Table of density and band gap for crystals of two elements

For 9 crystals of two elements, density and band gap were computed with RPBE+D4, using VASP, and are collected below. The column for mean atomic mass is fixed by each formula and was not calculated.

<table>
<tr><th>crystal</th><th>mean atomic mass (u)</th><th>density (g/cm³)</th><th>band gap (eV)</th></tr>
<tr><td>MoTe2 (P2_1/m)</td><td>117</td><td>8.2</td><td>0.00</td></tr>
<tr><td>SnO2 (rutile)</td><td>50</td><td>6.7</td><td>0.92</td></tr>
<tr><td>SnSe2 (CdI2 type)</td><td>92</td><td>6.2</td><td>0.43</td></tr>
<tr><td>GaSb (zinc blende)</td><td>96</td><td>5.7</td><td>0.28</td></tr>
<tr><td>BeTe (zinc blende)</td><td>68</td><td>5.3</td><td>1.96</td></tr>
<tr><td>TiB2 (P6/mmm)</td><td>23</td><td>4.7</td><td>0.00</td></tr>
<tr><td>ScAl3 (Cu3Au type)</td><td>31</td><td>3.2</td><td>0.00</td></tr>
<tr><td>NaF (rock salt)</td><td>21</td><td>2.6</td><td>6.17</td></tr>
<tr><td>BN (P6_3/mmc)</td><td>12</td><td>2.5</td><td>4.21</td></tr>
</table>

As a rule, though with exceptions, the mean atomic mass is higher in crystals whose density is higher. Not every pair follows the tendency. The density of SnO2 is higher than that of GaSb (6.7 g/cm³ versus 5.7 g/cm³), while its mean atomic mass of 50 u is lower than the 96 u of GaSb.

GaSb is less dense than SnO2 even though its atoms are heavier. The reason is that they take up more room, 28.0 Å³ per atom against 12.4 Å³. MoTe2 has the highest density of the set, 8.2 g/cm³, while the lowest density is that of BN, 2.5 g/cm³.